### Band gaps in crystals of space group R3m, computed values

Here you find calculated band gaps for 6 crystals of space group R3m. The method is optPBE-vdW, and the program is VASP. Before these calculations, the structures were relaxed with a different method, r2SCAN. The mean atomic mass does not come from the calculations. You can get it from the formula alone.

| crystal | band gap (eV) | mean atomic mass (u) |
|---|---|---|
| Hg5TeSeS3 | 0.0 | 130.6 |
| Ga2InB2Sb5 | 0.0 | 88.5 |
| Cd5TeSeS3 | 0.0 | 86.5 |
| Zn5TeSeS3 | 0.3 | 63.0 |
| Al2In3P5 | 1.2 | 55.3 |
| ZnSiO3 | 2.3 | 28.3 |

Crystals with a larger band gap tend to have a lower mean atomic mass. Split the table into two groups. The 3 crystals that contain sulfur have a mean band gap of 0.1 eV. The rest have a mean of 1.2 eV.